# A comparison of effective hole mass, volume per atom, density and formation energy among crystals of space group Pmm2 that contain oxygen

For 9 crystals of space group Pmm2 that contain oxygen, the effective hole mass, volume per atom, density and formation energy were calculated with LDA using VASP 6.6.1, and the results are collected in the following table.

\begin{tabular}{lrrrr}
\hline
crystal & hole mass (mₑ) & volume per atom (Å³) & density (g/cm³) & formation energy (eV/atom) \\
\hline
BaSrTiSnO6 & 1.0 & 12.737 & 6.356 & -3.08 \\
Ta2O5 & 1.8 & 12.153 & 8.626 & -3.17 \\
ZrHf2TiO8 & 1.6 & 10.352 & 8.342 & -3.77 \\
BaZrSnPbO6 & 0.7 & 13.914 & 7.763 & -2.73 \\
Zr2HfTiO8 & 1.5 & 10.429 & 7.122 & -3.74 \\
SrTiSeO2 & 0.3 & 16.747 & 4.888 & -2.61 \\
ZrSnPb2O6 & 0.6 & 13.747 & 8.701 & -2.28 \\
NbAlPb2O6 & 0.4 & 11.879 & 8.811 & -2.53 \\
Zr2SnPbO6 & 0.5 & 13.967 & 7.185 & -2.81 \\
\hline
\end{tabular}

The formation energy ranges from -3.77 eV/atom for ZrHf2TiO8 to -2.28 eV/atom for ZrSnPb2O6. Sorting the crystals by effective hole mass reveals a general tendency for the formation energy to be lower where the effective hole mass is larger. A counterexample is provided by ZrSnPb2O6, whose effective hole mass of 0.6 mₑ is larger than the 0.3 mₑ of SrTiSeO2, while its formation energy of -2.28 eV/atom is higher than that of SrTiSeO2, which is -2.61 eV/atom.

Some of these crystals exist only on paper, and calculations of this kind do not reveal whether they can be made.